This entry records maximum shift of a host atom, defect formation energy and outward shift of the neighbours of 18 point defects in crystals that contain selenium. The values were calculated with PET-OMat-S+D3(BJ), using UPET.

| crystal | crystal structure | defect | max. shift of a host atom (Å) | defect formation energy (eV) | mean outward shift of neighbours (Å) |
|---|---|---|---|---|---|
| Al2SeS | P-6m2 | Al vacancy (next to 1 Al and 3 Se), cell of 31 atoms | 1.245 | 2.25 | -0.69 |
| GaSe | R3m | Ga vacancy (site 1 of 2), −1% biaxial strain in the (0001) plane, cell of 27 atoms | 1.184 | 2.17 | -0.64 |
| MgCd4Se5 | R3m | Se vacancy (site 1 of 5), cell of 29 atoms | 0.720 | 2.91 | -0.29 |
| GaInAg2Se4 | I-4 | Ga vacancy, cell of 31 atoms | 0.410 | 3.20 | -0.28 |
| Ga3InSe2S2 | P3m1 | Se vacancy (site 1 of 2), cell of 31 atoms | 0.270 | 2.79 | -0.26 |
| GaTlSeS | P3m1 | S vacancy (next to 3 Tl), cell of 31 atoms | 1.034 | 1.26 | -0.20 |
| ZnSe | zinc blende | Zn vacancy, cell of 31 atoms | 0.180 | 3.14 | -0.18 |
| ZrHfSnSe6 | P3m1 | Sn vacancy, cell of 35 atoms | 0.082 | 4.59 | -0.07 |
| Mo2TeSe3 | Pmm2 | Te vacancy, cell of 23 atoms | 0.091 | 2.79 | -0.06 |
| WMoTeSe3 | P3m1 | W vacancy (next to 6 Se), cell of 35 atoms | 0.116 | 4.15 | -0.04 |
| HfSeS | P2/m | Se-on-Hf antisite (next to 4 S and 2 Se), −3% biaxial strain in the (100) plane, cell of 24 atoms | 0.038 | 5.67 | -0.03 |
| Bi5SbTe8Se | Cm | Te-on-Bi antisite (site 4 of 5), cell of 30 atoms | 0.123 | 0.82 | -0.03 |
| Sb6Te7Se2 | C2/m | Sb vacancy (site 2 of 2), cell of 29 atoms | 0.174 | 1.33 | -0.01 |
| GeSnBi4Te4Se4 | – | Sn-on-Bi antisite (site 2 of 4), sheet, cell of 28 atoms | 0.138 | -0.42 | -0.01 |
| WMo3Se3S5 | P3m1 | Se vacancy (site 2 of 3), cell of 35 atoms | 0.045 | 2.96 | 0.01 |
| WMo3Se2S6 | P3m1 | S vacancy (site 4 of 6), cell of 35 atoms | 0.115 | 3.44 | 0.02 |
| CrWSe2S2 | P3m1 | W-on-Cr antisite, cell of 24 atoms | 0.093 | -0.27 | 0.08 |
| Ga4TeSe2S | P3m1 | Ga-on-S antisite, cell of 32 atoms | 0.158 | 2.72 | 0.08 |

Averaged over the 4 crystals that contain tungsten, the outward shift of the neighbours was 0.02 Å. For the rest it was -0.19 Å. Where the outward shift of the neighbours was larger, the maximum shift of a host atom was mostly smaller. The Ga-on-S antisite in Ga4TeSe2S and the Sn vacancy in ZrHfSnSe6 did not fit the tendency. The Ga-on-S antisite in Ga4TeSe2S had the larger outward shift of the neighbours, 0.08 Å against -0.07 Å, and still the larger maximum shift of a host atom, 0.158 Å against 0.082 Å. The defects are neutral, and their energies are for atoms exchanged with the pure elements.